# Molybdenum-doped crystals that contain oxygen and their maximum atomic spin moment and maximum gap near the Fermi level

The table lists the maximum atomic spin moment and maximum gap near the Fermi level of 10 molybdenum-doped crystals that contain oxygen, calculated with r2SCAN in the unnamed plane-wave code.

| crystal | crystal structure | defect | max. spin moment of an atom (μB) | max. gap near the Fermi level (eV) |
|---|---|---|---|---|
| LuAsO4 | I4_1/amd | Mo-doped, cell of 48 atoms | 0.422 | 3.49 |
| Na3VO4 | I-42m | Mo-doped, cell of 32 atoms | 0.367 | 3.41 |
| Ba4Ta2O9 | P6_3/m | Mo-doped, cell of 30 atoms | 0.412 | 2.83 |
| Ba2LaTaO6 | R-3 | Mo-doped, cell of 40 atoms | 0.588 | 2.37 |
| NbGaO4 | P2/c | Mo-doped, cell of 48 atoms | 0.562 | 2.31 |
| In2O3 | R-3c | Mo-doped, cell of 40 atoms | 1.660 | 1.98 |
| SrTiO3 | I4/mcm | Mo-doped, cell of 40 atoms | 0.936 | 1.68 |
| ScV2AgO7 | C2 | Mo-doped, cell of 33 atoms | 0.398 | 1.64 |
| V2O5 | C2/c | Mo-doped, cell of 42 atoms | 0.365 | 1.48 |
| Nb2Cu3O8 | P-1 | Mo-doped, cell of 26 atoms | 0.661 | 0.44 |

The maximum gap near the Fermi level does not follow the maximum atomic spin moment in any clear way here.